### Maximum gap near the Fermi level and maximum atomic spin moment of bismuth-doped crystals

Listed below are 13 bismuth-doped crystals together with their maximum gap near the Fermi level and maximum atomic spin moment. All values were obtained from r2SCAN calculations performed in the unnamed plane-wave code. The geometries used here were obtained from an earlier relaxation with PBE.

```
crystal    crystal structure                                                               defect  max. gap near the Fermi level (eV)  max. spin moment of an atom (μB)
MnZn2Te3                Imm2                                           Bi-doped, cell of 36 atoms                               1.210                              4.35
ZrHfGe2O8                I-4                                           Bi-doped, cell of 24 atoms                               2.365                              0.16
Si5GeN8                  I-4                                           Bi-doped, cell of 56 atoms                               1.986                              0.14
CdSnF6                   R-3   Bi-doped, +3% biaxial strain in the (0001) plane, cell of 32 atoms                               2.811                              0.14
NbVZnCdO7                 P1                                           Bi-doped, cell of 44 atoms                               2.621                              0.39
Zr2HfTiO8                 Pm                                           Bi-doped, cell of 48 atoms                               1.954                              0.19
ZnSiN2                Pna2_1                                           Bi-doped, cell of 32 atoms                               1.251                              0.21
SiGeSn2O8               Cmm2                                           Bi-doped, cell of 48 atoms                               0.599                              0.13
HfSi5N8                   Pm                                           Bi-doped, cell of 42 atoms                               1.460                              0.20
ZrHfSi2O8              I-4m2                                           Bi-doped, cell of 48 atoms                               3.989                              0.16
Si3Ge3N8                  Cc                                           Bi-doped, cell of 28 atoms                               1.123                              0.18
CsCaCl3                 Cmmm  Bi-doped, −1.5% biaxial strain in the (110) plane, cell of 30 atoms                               2.823                              0.29
TiMn2SnO6                 R3                                           Bi-doped, cell of 40 atoms                               1.180                              4.15
```

Within the present data, the maximum gap near the Fermi level gives little indication of the maximum atomic spin moment. The 3 crystals that contain zirconium have a mean maximum gap near the Fermi level of 2.769 eV, compared with 1.706 eV for the others.